The table lists the density and minimum direct gap of 7 crystals of space group P6_3/mmc, calculated with PBE+D3 in GPAW.

```
crystal	density (g/cm³)	minimum direct gap (eV)
GaS	3.8	1.51
InS	4.6	0.75
InSe	5.4	0.31
InTe	5.6	0.22
CsMgBr3	3.9	4.12
CsCdBr3	4.5	2.90
CsCaBr3	3.6	4.23
```

Density ranges from 3.6 g/cm³ for CsCaBr3 to 5.6 g/cm³ for InTe. Minimum direct gap and density tend to move in opposite directions in this table. The tendency fails for CsMgBr3 and GaS. Although CsMgBr3 has the larger minimum direct gap (4.12 eV against 1.51 eV), its density is higher (3.9 g/cm³ against 3.8 g/cm³). Averaged over the 3 crystals that contain indium, the density is 5.2 g/cm³. For the remaining crystals it is 4.0 g/cm³. Down the group, density rises at each step: InS 4.6 g/cm³, InSe 5.4 g/cm³, InTe 5.6 g/cm³.